**Maximum instantaneous d-shell moment and Sommerfeld coefficient of crystals of space group Pmma, calculated values**

The following table reports calculated maximum instantaneous d-shell moment and Sommerfeld coefficient for 9 crystals of space group Pmma. The calculations were made with PBEsol+DMFT, and w2dynamics 1.1.5 on the bands of Quantum ESPRESSO 7.5 was used throughout. These calculations start from structures that had been relaxed with PBEsol. DMFT describes the paramagnet at 600 K.

<table>
<tr><th>crystal</th><th>max. instantaneous moment of a d shell (μB)</th><th>Sommerfeld coefficient γ (mJ/(K²·mol of atoms))</th></tr>
<tr><td>TiIr</td><td>1.566</td><td>2.1</td></tr>
<tr><td>CoW</td><td>1.465</td><td>2.4</td></tr>
<tr><td>RuW</td><td>1.520</td><td>2.5</td></tr>
<tr><td>RuMo</td><td>1.780</td><td>3.3</td></tr>
<tr><td>TiPd</td><td>1.675</td><td>3.6</td></tr>
<tr><td>TiCu</td><td>1.702</td><td>4.1</td></tr>
<tr><td>Ni2PtRu3</td><td>1.598</td><td>4.5</td></tr>
<tr><td>ZrTaV4</td><td>1.910</td><td>5.3</td></tr>
<tr><td>CoPd</td><td>1.905</td><td>40.1</td></tr>
</table>

The maximum instantaneous d-shell moment ranges from 1.465 μB for CoW to 1.910 μB for ZrTaV4. Crystals with a larger maximum instantaneous d-shell moment tend, on the whole, to have a larger Sommerfeld coefficient as well. An exception is found in RuMo and Ni2PtRu3. The maximum instantaneous d-shell moment of RuMo is larger (1.780 μB against 1.598 μB), but its Sommerfeld coefficient, at 3.3 mJ/(K²·mol of atoms), is smaller than that of Ni2PtRu3, at 4.5 mJ/(K²·mol of atoms).